For each of 8 point defects in crystals that contain germanium, the table lists the distance to the site's neighbours and maximum gap near the Fermi level. These are computed values, obtained with r2SCAN as implemented in the unnamed code.

<table>
<tr><th>crystal</th><th>crystal structure</th><th>defect</th><th>mean distance to neighbours (Å)</th><th>max. gap near the Fermi level (eV)</th></tr>
<tr><td>SiGeO4</td><td>Cmmm</td><td>Al-doped, cell of 48 atoms</td><td>1.88</td><td>4.06</td></tr>
<tr><td>ZnGeO3</td><td>R3c</td><td>Si-doped, cell of 40 atoms</td><td>1.83</td><td>2.63</td></tr>
<tr><td>GeO2</td><td>P4_2/mnm</td><td>Ta-doped, cell of 48 atoms</td><td>1.98</td><td>2.46</td></tr>
<tr><td>Ge3N4</td><td>I-43d</td><td>C-doped, cell of 28 atoms</td><td>1.91</td><td>1.62</td></tr>
<tr><td>GeSnSeS3</td><td>P1</td><td>Br-doped, cell of 36 atoms</td><td>2.73</td><td>0.79</td></tr>
<tr><td>Si7Ge</td><td>Pmm2</td><td>P-doped, cell of 32 atoms</td><td>2.34</td><td>0.66</td></tr>
<tr><td>Ag2HgGeTe3S</td><td>Cm</td><td>Cl-doped, cell of 32 atoms</td><td>2.72</td><td>0.26</td></tr>
<tr><td>Ge2BiSbTe5</td><td>Cm</td><td>P-doped, cell of 36 atoms</td><td>2.82</td><td>0.22</td></tr>
</table>

The largest distance to the site's neighbours in the table belongs to P-doped Ge2BiSbTe5, at 2.82 Å. The smallest belongs to Si-doped ZnGeO3, at 1.83 Å. There is a tendency for the maximum gap near the Fermi level to be smaller when the distance to the site's neighbours is larger. Compare Al-doped SiGeO4 with Si-doped ZnGeO3. The distance to the site's neighbours of Al-doped SiGeO4 is larger (1.88 Å against 1.83 Å), while its maximum gap near the Fermi level is larger (4.06 eV against 2.63 eV), contrary to the tendency.